# Table of maximum shift of a host atom, density of states near the Fermi level, outward shift of the neighbours and defect formation energy for point defects in crystals that contain nickel

The table lists 13 point defects in crystals that contain nickel together with their maximum shift of a host atom, density of states near the Fermi level, outward shift of the neighbours and defect formation energy, as calculated with PBE in Quantum ESPRESSO.

| crystal | crystal structure | defect | max. shift of a host atom (Å) | DOS within 0.4 eV of the Fermi level (states/eV per atom) | mean outward shift of neighbours (Å) | defect formation energy (eV) |
|---|---|---|---|---|---|---|
| Al6NiRh2Ru3 | Immm | Al-on-Ru antisite (8-fold site), cell of 24 atoms | 0.13 | 0.293 | 0.11 | 1.491 |
| Co3NiSi4 | R3 | Ni vacancy, cell of 31 atoms | 0.10 | 0.363 | -0.05 | 1.087 |
| MnCoNiSn | F-43m | Sn-on-Co antisite, cell of 32 atoms | 0.19 | 0.693 | 0.15 | 2.500 |
| NiAs2 | Pa-3 | Ni vacancy, cell of 23 atoms | 0.08 | 0.431 | -0.03 | 2.015 |
| MnNi3 | Cu3Au type | Ni vacancy, cell of 31 atoms | 0.07 | 1.074 | -0.02 | 1.863 |
| NiPdGe | P4/nmm | Pd vacancy, cell of 23 atoms | 0.09 | 0.267 | -0.02 | 1.388 |
| Fe6NiPt | P4/mmm | Fe vacancy (next to 10 Fe and 4 Pt), cell of 31 atoms | 0.05 | 0.920 | -0.02 | 1.657 |
| LaNi2P2 | I4/mmm | Ni vacancy, cell of 24 atoms | 0.07 | 0.461 | 0.02 | 0.777 |
| Al3Ni2 | P-3m1 | Al vacancy (6-fold site), cell of 29 atoms | 0.06 | 0.351 | -0.06 | 1.817 |
| CoNiCu | P3m1 | Co vacancy, cell of 26 atoms | 0.05 | 1.065 | -0.02 | 1.433 |
| NiRuGe4 | R-3m | Ni vacancy, cell of 23 atoms | 0.10 | 0.533 | 0.00 | 1.368 |
| TiNiCu | I4mm | Ti-on-Cu antisite, cell of 27 atoms | 0.21 | 0.764 | 0.04 | 1.476 |
| NiSi2 | fluorite | Ni-on-Si antisite, cell of 24 atoms | 0.12 | 0.332 | 0.10 | -0.757 |

As a rough rule here, the larger the maximum shift of a host atom, the larger the outward shift of the neighbours. A case that breaks the pattern is the Ni vacancy in Co3NiSi4 next to the Ni vacancy in LaNi2P2. Its maximum shift of a host atom is larger, 0.10 Å compared with 0.07 Å, and still its outward shift of the neighbours is smaller, -0.05 Å compared with 0.02 Å. The outward shift of the neighbours ranges from -0.06 Å for the Al vacancy in Al3Ni2 up to 0.15 Å for the Sn-on-Co antisite in MnCoNiSn. For these defects, which are neutral, the energies assume atoms are exchanged with the pure elements.